For 8 crystals of space group P2/m, the density of states near the Fermi level, volume per atom and density were calculated with PBEsol using the unnamed code, and the results are given in the table.

| crystal | DOS within 0.2 eV of the Fermi level (states/eV per atom) | volume per atom (Å³) | density (g/cm³) |
|---|---|---|---|
| HgSnPb2Te4 | 0.26 | 31.13 | 8.297 |
| ZnSnPb2Te4 | 0.17 | 29.96 | 7.682 |
| ZrNbTe2Se2 | 0.57 | 24.75 | 6.678 |
| TiCoTe4 | 0.53 | 23.99 | 7.120 |
| CrMoTe2C2 | 0.45 | 16.17 | 7.311 |
| TiTaMo2 | 1.13 | 15.91 | 10.975 |
| Al5Cu | 0.38 | 15.24 | 3.604 |
| HfNbMo2N4 | 0.41 | 10.43 | 10.332 |

For the crystals considered here, density and volume per atom vary largely independently of each other. Dividing the mean atomic mass by the volume per atom gives the density. If u and Å³ are used, the result is multiplied by 1.6605 to be expressed in g/cm³. Averaged over the 3 crystals that contain molybdenum, the density is 9.539 g/cm³. For the other crystals, the average is 6.676 g/cm³.